I used VASP with PBEsol to calculate the volume per atom and density of 9 crystals that contain antimony. The table collects the results. Unlike the other columns, the mean atomic mass comes from the formula, not from the calculations.

\begin{tabular}{lrrr}
\hline
crystal & volume per atom (Å³) & mean atomic mass (u) & density (g/cm³) \\
\hline
GaB3Sb3P (R3m) & 18.384 & 62.3 & 5.63 \\
PdSb3 (Im-3) & 26.154 & 117.9 & 7.49 \\
InSb (Immm) & 26.639 & 118.3 & 7.37 \\
AlGa2Sb3 (P6\_3mc) & 28.817 & 88.6 & 5.11 \\
Al2In2Sb3P (P3m1) & 29.501 & 85.0 & 4.78 \\
Ge2Sb2Te5 (Cm) & 29.913 & 114.1 & 6.33 \\
Na4Sb3Br3 (Cm) & 29.996 & 69.7 & 3.86 \\
In6BiSb2P3 (Cm) & 30.314 & 102.9 & 5.63 \\
AlIn5Sb3As3 (P3m1) & 30.408 & 99.3 & 5.42 \\
\hline
\end{tabular}

In this table the highest density belongs to PdSb3, with 7.49 g/cm³, and the lowest density to Na4Sb3Br3, with 3.86 g/cm³. Crystals with a higher density mostly have a higher mean atomic mass as well.

One deviation concerns GaB3Sb3P and AlGa2Sb3: with 5.63 g/cm³ against 5.11 g/cm³, GaB3Sb3P has the higher density, yet its mean atomic mass, 62.3 u, is lower than the 88.6 u of AlGa2Sb3. Although the atoms of AlGa2Sb3 are heavier than those of GaB3Sb3P, AlGa2Sb3 has the lower density, because its volume per atom is 28.817 Å³ compared with 18.384 Å³.